### Work function and surface energy in a set of films with (100) faces

SIESTA was used with PBE for all entries. The table holds work function and surface energy. It covers 9 films with (100) faces.

| crystal | crystal structure | film | work function (eV) | surface energy (J/m²) |
|---|---|---|---|---|
| TaNbN2(100) | Imm2 | 8.9 Å | 3.83 | 3.141 |
| Nb2CN(100) | Imm2 | 9.0 Å | 3.54 | 2.772 |
| Zr6CN5(100) | C2/m | 9.8 Å | 2.25 | 2.539 |
| CoNiSi(100) | Pmn2_1 | 5.5 Å | 4.65 | 2.461 |
| LuZrAu4(100) | C2/m | 8.9 Å | 4.60 | 1.549 |
| NbAs2(100) | C2/m | 8.2 Å | 4.50 | 1.395 |
| PdPtGe2(100) | Pmn2_1 | 7.4 Å | 4.46 | 1.220 |
| CuAg2Sn(100) | Pmmn | 4.7 Å | 4.25 | 0.768 |
| Ca3Au(100) | Pnma | 7.8 Å | 1.34 | 0.710 |

Among these crystals, TaNbN2(100) has the highest surface energy. Ca3Au(100) has the lowest one. Sort the crystals by work function. The surface energy then shows no clear order. Split the table into two groups. The 3 crystals that contain nitrogen have a mean surface energy of 2.817 J/m². The rest average 1.351 J/m².